### Band gaps of crystals of space group R3c that contain oxygen

This table lists the band gaps of 14 crystals of space group R3c that contain oxygen, which I calculated with HSE06 in VASP 6.6.1. The column with the mean atomic mass comes from the formulas, not from the calculations.

```
crystal  mean atomic mass (u)  band gap (eV)
InBiO3                   74.4           4.41
BiFeO3                   62.6           3.40
AlBiO3                   56.8           4.22
CdSnO3                   55.8           2.51
NaTaO3                   50.4           4.27
LiTaO3                   47.2           5.32
ZnSnO3                   46.4           3.15
AlInO3                   38.0           4.19
ZnGeO3                   37.2           3.72
ScGaO3                   32.5           5.66
LiNbO3                   29.6           5.12
AlGaO3                   28.9           5.89
ZnSiO3                   28.3           5.84
ScAlO3                   24.0           6.68
```

Most crystals with a higher mean atomic mass come out with a smaller band gap. This does not hold for InBiO3 and ZnSnO3: InBiO3 has the higher mean atomic mass of the two, 74.4 u against 46.4 u, and still the larger band gap, 4.41 eV against 3.15 eV. I find the largest band gap for ScAlO3 (6.68 eV) and the smallest band gap for CdSnO3 (2.51 eV).